Using GPAW, the electron affinity, minimum direct gap and ionisation energy were calculated at the HSE06@PBE level for 10 films with (010) faces, and the values are summarised in the following table. The geometries were taken from earlier relaxations performed with r2SCAN.

```
crystal,crystal structure,film,electron affinity (eV),minimum direct gap (eV),ionisation energy (eV)
HgP4(010),P2_1/c,13.0 Å,4.154,1.03,5.2
AlIn2As2P(010),Imm2,18.7 Å,3.760,1.53,5.3
GaIn2P3(010),Imm2,18.2 Å,3.754,1.69,5.4
Al2GaAs3(010),Imm2,6.1 Å,4.597,1.41,5.6
NaHO(010),P2_1/m,5.1 Å,1.550,4.09,5.6
Al4GaAs5(010),Cm,4.0 Å,3.431,2.76,6.0
PbF2(010),Pnma,5.8 Å,1.459,5.67,7.1
KClO3(010),P2_1/m,16.8 Å,0.863,6.98,7.8
YNbO4(010),C2/c,16.4 Å,2.893,5.50,8.3
CaCl2(010),Pnnm,13.0 Å,2.104,6.78,8.8
```

In general, the electron affinity tends to be smaller where the minimum direct gap is larger. The comparison of Al2GaAs3(010) with HgP4(010) runs counter to this trend. Although Al2GaAs3(010) has the larger minimum direct gap of the two (1.41 eV against 1.03 eV), its electron affinity is larger (4.597 eV against 4.154 eV). Values of the minimum direct gap range from 1.03 eV for HgP4(010) to 6.98 eV for KClO3(010).